For 9 crystals that contain lithium I computed the effective electron mass, density, band gap and mean nearest-neighbour distance with LDA in VASP 6.6.1, and the results are collected in the table below.

```
crystal     structure  electron mass (mₑ)  density (g/cm³)  band gap (eV)  mean nearest-neighbour distance (Å)
Li5CuCl6         C2/m               0.509              2.8           2.88                               2.4685
LiAlC2O6          R-3               1.058              3.1           4.58                               1.4281
Cs2LiBiCl6     P4/mmm               0.204              4.0           1.25                               2.7589
Li4TeSeO6          P1               1.027              4.0           3.10                               1.8429
LiInO2       P6_3/mmc               0.323              4.9           1.94                               1.8587
Cs2LiSbI6       Fm-3m               0.330              4.9           1.58                               3.1018
LiAsI4           C2/m               0.329              5.3           1.31                               2.8452
Li2Zn3Te4       P-43m               0.115              5.3           1.42                               2.6282
LiZnSb         P6_3mc               0.124              5.6           0.45                               2.6755
```

The band gap spans from 0.45 eV for LiZnSb up to 4.58 eV for LiAlC2O6. As a rough rule in this table, the band gap is larger for crystals whose effective electron mass is larger, although not every pair follows it. This does not hold for Cs2LiBiCl6 and Li2Zn3Te4: the effective electron mass of Cs2LiBiCl6 is larger (0.204 mₑ compared with 0.115 mₑ), but its band gap is smaller, 1.25 eV against 1.42 eV. The mean band gap is 3.21 eV over the 3 crystals that contain oxygen and 1.48 eV over the others.

These results do not show whether each crystal can be made in practice, and some of them exist only on paper.